# Overview of films that contain tellurium with calculated ionisation energy, surface energy, band gap and electron affinity

This table gives calculated values, not measured ones: the ionisation energy, surface energy, band gap and electron affinity of 8 films that contain tellurium, obtained with PBEsol in VASP 6.6.1.

```
crystal	crystal structure	film	ionisation energy (eV)	surface energy (J/m²)	band gap (eV)	electron affinity (eV)
ZnCdTe2(11-20)	P3m1	4.4 Å	5.604	0.22	2.5	3.11
Cd5Te3Se2(100)	I-4m2	4.5 Å	5.410	0.25	1.7	3.66
HgZnTe2(11-20)	P3m1	8.9 Å	5.217	0.18	1.3	3.92
Ge4SnTe4S(11-20)	R3m	4.2 Å	4.617	0.27	0.7	3.95
GeTe(001)	rock salt	4.3 Å	4.353	0.27	0.3	4.01
CdSnTe2(11-20)	R-3m	4.4 Å	4.915	0.21	0.8	4.13
AlCuTe2(11-20)	P3m1	8.5 Å	5.208	0.25	1.0	4.26
CdCu2SiTe4(100)	I-42m	15.2 Å	5.235	0.64	0.6	4.62
```

ZnCdTe2(11-20) marks the lower end of the electron affinity values with 3.11 eV, and CdCu2SiTe4(100) the upper end with 4.62 eV. The table shows a tendency for the electron affinity to decrease as the band gap increases. Counter to this tendency, the electron affinity of AlCuTe2(11-20) (4.26 eV) is larger than that of Ge4SnTe4S(11-20) (3.95 eV), even though the band gap of AlCuTe2(11-20) is larger (1.0 eV vs 0.7 eV).